**Table of mean nearest-neighbour distance, lattice parameter c and formation energy for crystals of space group P2/m that contain fluorine**

This table lists the mean nearest-neighbour distance, lattice parameter c and formation energy of 7 crystals of space group P2/m that contain fluorine. All values were calculated with r2SCAN in VASP.

```json
[
  {"crystal": "VCuCl2F", "mean nearest-neighbour distance (Å)": 2.2510, "c (Å)": 6.6762, "formation energy (eV/atom)": -1.45},
  {"crystal": "BaSiF6", "mean nearest-neighbour distance (Å)": 1.9847, "c (Å)": 7.0005, "formation energy (eV/atom)": -2.92},
  {"crystal": "VCuBr2F", "mean nearest-neighbour distance (Å)": 2.3332, "c (Å)": 7.1605, "formation energy (eV/atom)": -1.29},
  {"crystal": "BaTiF6", "mean nearest-neighbour distance (Å)": 2.0851, "c (Å)": 7.4024, "formation energy (eV/atom)": -3.48},
  {"crystal": "BaSnF6", "mean nearest-neighbour distance (Å)": 2.1522, "c (Å)": 7.5575, "formation energy (eV/atom)": -3.00},
  {"crystal": "VCuI2F", "mean nearest-neighbour distance (Å)": 2.4489, "c (Å)": 7.7862, "formation energy (eV/atom)": -1.07},
  {"crystal": "NbCuBr2F", "mean nearest-neighbour distance (Å)": 2.3546, "c (Å)": 7.8476, "formation energy (eV/atom)": -0.87}
]
```

In most cases a higher formation energy goes with a larger mean nearest-neighbour distance. The tendency does not always hold. For BaSiF6 the formation energy is -2.92 eV/atom, for BaTiF6 it is -3.48 eV/atom. The mean nearest-neighbour distance of BaSiF6 is 1.9847 Å, which is smaller than the 2.0851 Å of BaTiF6. The formation energy spans a range from -3.48 eV/atom for BaTiF6 to -0.87 eV/atom for NbCuBr2F. Here is a group series: VCuCl2F -1.45 eV/atom, VCuBr2F -1.29 eV/atom, VCuI2F -1.07 eV/atom. Only one element is swapped, each time for the next one down. The formation energy increases at each step.